### Computed ionisation energy, band gap and electron affinity for films with (001) faces

Using VASP 6.6.1 at the revTPSS level, I obtained the ionisation energy, band gap and electron affinity for 13 films with (001) faces, as tabulated below. For the crystal structures, I relied on a prior relaxation performed with r2SCAN.

| crystal | crystal structure | film | ionisation energy (eV) | band gap (eV) | electron affinity (eV) |
|---|---|---|---|---|---|
| SrS(001) | rock salt | 17.9 Å | 4.6 | 2.534 | 2.0 |
| Ag4WO4(001) | I4/mmm | 9.7 Å | 5.2 | 1.449 | 3.8 |
| SnO2(001) | P4_2/mnm | 8.0 Å | 6.3 | 0.707 | 5.6 |
| CsClO4(001) | F-43m | 8.1 Å | 7.1 | 6.012 | 1.1 |
| Pb3Se2S(001) | Immm | 12.8 Å | 4.7 | 1.030 | 3.7 |
| MgTi2O5(001) | Cmcm | 10.0 Å | 6.0 | 2.423 | 3.6 |
| Al2O3(001) | C2/m | 10.9 Å | 6.6 | 3.020 | 3.5 |
| InI(001) | Cmcm | 11.7 Å | 5.3 | 1.843 | 3.5 |
| NaIO4(001) | I4_1/a | 11.7 Å | 8.3 | 2.504 | 5.8 |
| CsAgCl2(001) | Cmcm | 11.1 Å | 5.4 | 2.917 | 2.5 |
| PbS(001) | rock salt | 11.9 Å | 4.5 | 1.497 | 3.0 |
| GeO2(001) | rutile | 7.2 Å | 7.0 | 0.865 | 6.1 |
| AlSiP3(001) | Pnma | 12.1 Å | 5.2 | 0.572 | 4.6 |

I observe a tendency for the band gap to decrease as the electron affinity increases, with some exceptions. Compare NaIO4(001) and Pb3Se2S(001). The electron affinity of NaIO4(001) is larger (5.8 eV against 3.7 eV), but its band gap is larger (2.504 eV against 1.030 eV), contrary to the tendency. Likewise, the electron affinity of MgTi2O5(001) (3.6 eV) is larger than that of PbS(001) (3.0 eV), while the band gap of MgTi2O5(001) (2.423 eV) is larger than that of PbS(001) (1.497 eV).